# Lattice parameter a, density and minimum direct gap of crystals of space group P-4m2 that contain germanium from calculation

The table lists the lattice parameter a, density and minimum direct gap of 6 crystals of space group P-4m2 that contain germanium, calculated with MS2 in GPAW.

```
crystal	a (Å)	density (g/cm³)	minimum direct gap (eV)
TiGeO4	3.304	5.219	2.290
ZrGeO4	3.431	5.971	1.336
HfGeO4	3.426	8.336	1.322
Si3Ge	3.884	3.144	1.083
Si2GeSn	4.079	4.259	0.715
SiGeSn2	4.282	5.065	0.423
```

As a tendency, the minimum direct gap is smaller for the crystals with a larger lattice parameter a. ZrGeO4 does not follow this tendency: its lattice parameter a is larger than that of HfGeO4 (3.431 Å compared with 3.426 Å), yet its minimum direct gap is larger (1.336 eV compared with 1.322 eV).

The largest lattice parameter a belongs to SiGeSn2 (4.282 Å). The smallest belongs to TiGeO4 (3.304 Å). Along TiGeO4 3.304 Å, ZrGeO4 3.431 Å, HfGeO4 3.426 Å, where a single element moves down its group, the lattice parameter a goes up at some steps and down at others.